# Maximum atomic spin moment and gap between filled and empty levels across point defects in crystals that contain silicon

Here are 9 point defects in crystals that contain silicon, each with its maximum atomic spin moment and gap between filled and empty levels as calculated with revPBE in GPAW 26.7.0. Before the calculations, each structure was relaxed with PBE.

| crystal | crystal structure | defect | max. spin moment of an atom (μB) | gap between filled and empty levels (eV) |
|---|---|---|---|---|
| MgSiN2 | Pna2_1 | 25% B | 0.1 | 0.00 |
| Si3N4 | P31c | S-doped, cell of 28 atoms | 0.1 | 0.15 |
| MgSiP2 | I-42d | Si-on-P antisite, cell of 32 atoms | 0.2 | 0.48 |
| SiSnC2 | P6_3mc | 25% Bi | 0.3 | 0.09 |
| SnSiO4 | P2 | 8.33% N | 0.3 | 0.32 |
| LuScSi2O7 | C2 | F-doped, cell of 33 atoms | 0.3 | 0.00 |
| SiO2 | C2 | P-doped, cell of 24 atoms | 0.3 | 1.58 |
| TiSiO4 | Pnc2 | Ti vacancy, cell of 23 atoms | 0.4 | 0.00 |
| Hf2SiGeO8 | I-4 | Ta-doped, cell of 24 atoms | 0.7 | 0.67 |

There is no obvious link between the gap between filled and empty levels and the maximum atomic spin moment here.